The table below holds the maximum zone-centre phonon frequency without LO shift, mean nearest-neighbour distance, density and formation energy of 6 crystals of space group Cm. All values were calculated with PBEsol in VASP.

| crystal | max. phonon at Γ, no LO shift (cm⁻¹) | mean nearest-neighbour distance (Å) | density (g/cm³) | formation energy (eV/atom) |
|---|---|---|---|---|
| TlGeI2Br | 139.7 | 2.7625 | 5.22 | −0.63 |
| Bi2Sb2Te5Se | 160.6 | 2.9889 | 7.18 | −0.18 |
| Mg4TeSe3 | 300.6 | 2.5974 | 3.44 | −1.11 |
| Sc2GaInS6 | 404.1 | 2.3943 | 3.67 | −1.22 |
| MgZn3O4 | 547.5 | 1.9692 | 4.98 | −1.80 |
| Al4PN3 | 641.8 | 1.9614 | 2.98 | −1.01 |

The formation energy ranges from −1.80 eV/atom for MgZn3O4 to −0.18 eV/atom for Bi2Sb2Te5Se. A larger mean nearest-neighbour distance mostly goes with a higher formation energy. The tendency does not hold for Sc2GaInS6 and Al4PN3: the mean nearest-neighbour distance of Sc2GaInS6 is larger (2.3943 Å against 1.9614 Å), but its formation energy, −1.22 eV/atom, is lower than that of Al4PN3, −1.01 eV/atom. MgZn3O4 and Al4PN3 have nearly the same mean nearest-neighbour distance, 1.9692 Å and 1.9614 Å, but clearly different values of formation energy, −1.80 eV/atom and −1.01 eV/atom.